For 10 crystals of space group P4/mmm, the table gives the formation energy and density of states near the Fermi level as obtained from LDA calculations carried out with CP2K.

```
crystal,formation energy (eV/atom),DOS within 0.2 eV of the Fermi level (states/eV per atom)
La2ScTiO6,-3.611,0.3
HgSiF6,-2.190,0.1
HgSnF6,-1.956,0.1
CdSnS2,-0.528,0.2
Cd2SeS,-0.507,0.2
Zn2Sn2TeSe3,-0.273,0.2
Mg6HgSn,-0.148,0.4
AlInP2,-0.142,0.5
Al3Ag,-0.038,0.3
ZnPbBi2,0.176,0.5
```

Of the crystals listed, ZnPbBi2 has the highest formation energy, 0.176 eV/atom, and La2ScTiO6 the lowest, -3.611 eV/atom. There is a general tendency in the table for the formation energy to be higher when the density of states near the Fermi level is higher. La2ScTiO6 and CdSnS2 go against this trend. La2ScTiO6 has the higher density of states near the Fermi level of the two (0.3 states/eV per atom against 0.2 states/eV per atom), yet its formation energy, -3.611 eV/atom, is lower than that of CdSnS2, -0.528 eV/atom.